This data set contains 13 crystals of two elements. For each, GPAW with revPBE provides the calculated transverse speed of sound, volume per atom, band gap and density.

```
crystal    structure  transverse speed of sound (km/s)  volume per atom (Å³)  band gap (eV)  density (g/cm³)
AlN      zinc blende                             6.110                  10.9            3.3             3.13
Si3Ge          P-4m2                             4.396                  21.6            0.5             3.02
MgO         wurtzite                             4.200                  12.5            3.4             2.68
Si5Ge3         P-43m                             4.089                  22.0            0.6             3.38
SiGe     zinc blende                             3.841                  22.4            0.7             3.73
TiCo       CsCl type                             3.223                  13.6            0.0             6.53
AlSb        wurtzite                             2.650                  30.6            1.0             4.03
ScSb       rock salt                             2.534                  26.0            0.0             5.33
InAs     zinc blende                             2.188                  30.2            0.0             5.22
PbS        rock salt                             2.008                  27.7            0.6             7.17
ScBi       rock salt                             1.971                  28.0            0.0             7.54
PbSe       rock salt                             1.833                  30.7            0.5             7.73
PbTe       rock salt                             1.723                  36.2            0.9             7.68
```

- A higher density generally goes with a lower transverse speed of sound in this table.
- AlN and MgO run against this tendency: AlN has the higher density (3.13 g/cm³ against 2.68 g/cm³), yet its transverse speed of sound is higher (6.110 km/s against 4.200 km/s).
- Averaged over the 3 crystals that contain lead, the transverse speed of sound comes to 1.855 km/s. The other crystals give a mean of 3.520 km/s.